Calculations with PBE in GPAW supply the band gaps of the 13 crystals that contain bromine shown below. Before these calculations, the structures were relaxed with a different method, r2SCAN. Unlike the other columns, the mean atomic mass requires no calculation, being fixed by the formula.

<table>
<tr><th>crystal</th><th>structure</th><th>mean atomic mass (u)</th><th>band gap (eV)</th></tr>
<tr><td>Li6VBr2Cl6</td><td>Fm-3m</td><td>31.0</td><td>1.6</td></tr>
<tr><td>CsBrO3</td><td>R3m</td><td>52.2</td><td>4.1</td></tr>
<tr><td>CuBr</td><td>wurtzite</td><td>71.7</td><td>0.2</td></tr>
<tr><td>RbCuAgBr4</td><td>I-4m2</td><td>82.4</td><td>0.0</td></tr>
<tr><td>CsCu2Br3</td><td>Cmcm</td><td>83.3</td><td>1.5</td></tr>
<tr><td>KSn2AsBr2</td><td>P-6m2</td><td>85.2</td><td>0.0</td></tr>
<tr><td>Rb2SnBr6</td><td>Fm-3m</td><td>85.5</td><td>1.3</td></tr>
<tr><td>CsGeBr3</td><td>cubic perovskite</td><td>89.1</td><td>0.6</td></tr>
<tr><td>YAg3Br6</td><td>Fm-3m</td><td>89.2</td><td>0.2</td></tr>
<tr><td>TlCu2Br3</td><td>Cmcm</td><td>95.2</td><td>1.8</td></tr>
<tr><td>Cs2SnBr6</td><td>Fm-3m</td><td>96.0</td><td>1.4</td></tr>
<tr><td>Cs2CdPbBr6</td><td>P4/mmm</td><td>106.5</td><td>0.7</td></tr>
<tr><td>CsHgBr3</td><td>cubic perovskite</td><td>114.6</td><td>0.0</td></tr>
</table>

The mean atomic mass and the band gap do not appear to be related in any systematic way here.